### Results for crystals that contain lead: band gap, effective electron mass and mean nearest-neighbour distance

We calculated the band gap, effective electron mass and mean nearest-neighbour distance of 11 crystals that contain lead with LDA+U, running SIESTA 5.4.2, and the values are set out in the table below.

```
crystal            band gap (eV)  electron mass (mₑ)  mean nearest-neighbour distance (Å)
ZrTiSnPbO6 (R3m)            2.23                 1.1                               2.0584
Zr2TiPb3O9 (Pm)             2.37                 1.5                               2.0693
Ti2SnPb3O9 (P4mm)           1.97                 0.8                               2.0696
Hf2TiPb3O9 (Pm)             2.43                 1.5                               2.0701
HfTi2Pb3O9 (P4mm)           1.93                 0.8                               2.0703
SrCaTiPbO6 (I-4)            1.59                 0.4                               2.0731
TiSn2Pb3O9 (Pm)             1.52                 0.4                               2.0774
TiPbBi2O6 (R3)              1.83                 0.8                               2.0916
HfTiPb2O6 (I4/m)            2.31                 0.3                               2.1020
CaHfPb2O6 (P4mm)            1.05                 0.3                               2.1314
CaZrPb2O6 (P4mm)            1.01                 0.3                               2.1362
```

Among the crystals of the table, Hf2TiPb3O9 had the largest band gap, at 2.43 eV, and CaZrPb2O6 the smallest, at 1.01 eV. In most cases, a crystal with a larger effective electron mass than another also had a larger band gap.

An exception was found in TiPbBi2O6 and HfTiPb2O6. Although the effective electron mass was larger for TiPbBi2O6 (0.8 mₑ) than for HfTiPb2O6 (0.3 mₑ), the band gap of TiPbBi2O6 was smaller: 1.83 eV against 2.31 eV. Splitting the table into the 3 crystals that contain calcium and the rest gave mean values of the band gap of 1.22 eV and 2.07 eV, respectively.